## The work function and surface energy of films that contain platinum

Here I collect 10 films that contain platinum together with their work function and surface energy. All values come from my own PBEsol calculations in VASP.

| crystal | crystal structure | film | work function (eV) | surface energy (J/m²) |
|---|---|---|---|---|
| PtPb4(101) | P4/nbm | 6.7 Å | 3.89 | 0.5 |
| Ga2Pt(110) | antifluorite | 4.2 Å | 4.61 | 1.2 |
| VPt2(010) | Immm | 5.7 Å | 4.75 | 3.0 |
| CoPtSi2(100) | Pmn2_1 | 10.3 Å | 4.82 | 2.2 |
| AgPt(11-20) | R-3m | 5.6 Å | 4.87 | 1.9 |
| PtTeSe(010) | P2_1/m | 9.8 Å | 4.96 | 1.0 |
| AgAu2Pt3(010) | Amm2 | 8.3 Å | 5.06 | 1.7 |
| PdPt5Ge3(010) | Amm2 | 17.6 Å | 5.14 | 1.6 |
| PdPt(101) | P4/mmm | 9.0 Å | 5.60 | 1.8 |
| AuPt3(001) | C2/c | 4.6 Å | 5.78 | 1.6 |

Of the crystals in the table, VPt2(010) has the highest surface energy (3.0 J/m²) and PtPb4(101) the lowest (0.5 J/m²). A plot of surface energy against work function for these crystals would show no clear trend.